# Computed substitution energy, gap between filled and empty levels and distance to the site's neighbours for tellurium-doped crystals that contain sulfur

Listed here are 15 tellurium-doped crystals that contain sulfur together with their substitution energy, gap between filled and empty levels and distance to the site's neighbours, which were computed with PBE+D3(BJ) using VASP.

| crystal | crystal structure | defect | substitution energy (eV) | gap between filled and empty levels (eV) | mean distance to neighbours (Å) |
|---|---|---|---|---|---|
| ZrSnS4 | P2/m | Te-doped, cell of 24 atoms | 1.02 | 0.000 | 2.94 |
| SbSI | Pnma | Te-doped, cell of 24 atoms | 1.76 | 0.033 | 3.01 |
| ZrHfSe2S2 | P-3m1 | Te-doped, cell of 24 atoms | 1.36 | 0.119 | 2.87 |
| HfSnSe3S | P3m1 | Te-doped, cell of 24 atoms | 0.79 | 0.272 | 2.87 |
| HfSn4Se3S7 | Cm | Te-doped, cell of 30 atoms | 0.56 | 0.324 | 2.88 |
| HfSeS | P2_1/m | Te-doped, cell of 24 atoms | 1.43 | 0.421 | 2.86 |
| GaIn3Se2S2 | P3m1 | Te-doped, cell of 32 atoms | 0.67 | 0.459 | 2.79 |
| Hf3SeS5 | P3m1 | Te-doped, cell of 36 atoms | 1.49 | 0.476 | 2.86 |
| GaIn3Se3S | P3m1 | Te-doped, cell of 32 atoms | 0.78 | 0.478 | 2.81 |
| W2Mo2SeS7 | P3m1 | Te-doped, cell of 48 atoms | 1.51 | 0.573 | 2.70 |
| W2SeS3 | P3m1 | Te-doped, cell of 24 atoms | 1.47 | 0.711 | 2.70 |
| WSeS | P-6m2 | Te-doped, cell of 24 atoms | 1.35 | 0.788 | 2.71 |
| WS2 | P6_3/mmc | Te-doped, cell of 24 atoms | 1.51 | 0.815 | 2.70 |
| Ga4Se3S | P3m1 | Te-doped, cell of 32 atoms | 0.71 | 0.869 | 2.62 |
| Al8Se7S | P3m1 | Te-doped, cell of 64 atoms | 0.95 | 1.152 | 2.62 |

The gap between filled and empty levels is largest for Te-doped Al8Se7S, at 1.152 eV, and smallest for Te-doped ZrSnS4, at 0.000 eV. There is a general tendency for the gap between filled and empty levels to be smaller in crystals whose distance to the site's neighbours is larger. The tendency does not hold for every pair. Te-doped WSeS has the larger distance to the site's neighbours (2.71 Å against 2.70 Å for Te-doped W2Mo2SeS7), yet its gap between filled and empty levels of 0.788 eV is larger than that of Te-doped W2Mo2SeS7, at 0.573 eV. The 3 crystals that contain tin have a mean gap between filled and empty levels of 0.199 eV, while the remaining ones average 0.575 eV. Defect energies are for neutral defects, with the atoms added or removed exchanged with the pure elements.